## The volume per atom, band gap, density and electronic permittivity of crystals that contain rubidium

Calculations with Quantum ESPRESSO 7.5 at the PBE level furnish the volume per atom, band gap, density and electronic permittivity of the 10 crystals that contain rubidium collected in the following table.

```
crystal   structure  volume per atom (Å³)  band gap (eV)  density (g/cm³)  electronic relative permittivity
RbNaTiF6      F-43m                  17.1          4.779             2.92                             2.088
Rb2HfF6       P-3m1                  18.6          7.056             4.59                             2.100
CsRbClF        P4mm                  35.6          4.816             3.18                             2.179
CsRbF2       P4/mmm                  26.2          5.128             4.06                             2.183
RbF       CsCl type                  20.6          5.928             4.22                             2.267
RbKIBr       P4/mmm                  44.9          3.992             3.06                             2.622
Rb2HfCl6      Fm-3m                  31.7          4.227             3.27                             2.706
Rb2TiCl6      Fm-3m                  30.0          2.198             2.66                             3.049
Rb2TeBr6      Fm-3m                  38.0          2.053             3.78                             3.738
Rb2TeI6       Fm-3m                  47.1          1.303             4.15                             5.004
```

The volume per atom is largest for Rb2TeI6, with 47.1 Å³, and smallest for RbNaTiF6, with 17.1 Å³. The electronic permittivity and the volume per atom broadly rise together: where the one is higher, the other is usually larger as well. The tendency does not hold for RbF and CsRbClF. Although the electronic permittivity of RbF is higher (2.267 as against 2.179), its volume per atom of 20.6 Å³ is smaller than the 35.6 Å³ of CsRbClF. Likewise, Rb2TiCl6 has a higher electronic permittivity than RbKIBr (3.049 and 2.622 respectively), but the volume per atom of Rb2TiCl6, at 30.0 Å³, is smaller than that of RbKIBr, at 44.9 Å³. The 5 crystals that contain fluorine have a mean volume per atom of 23.6 Å³, the remainder one of 38.3 Å³. The band gaps obtained with PBE are, as a rule, smaller than those found by experiment. It should be borne in mind that such calculations say nothing about whether every one of these crystals can be synthesised. Some are purely hypothetical.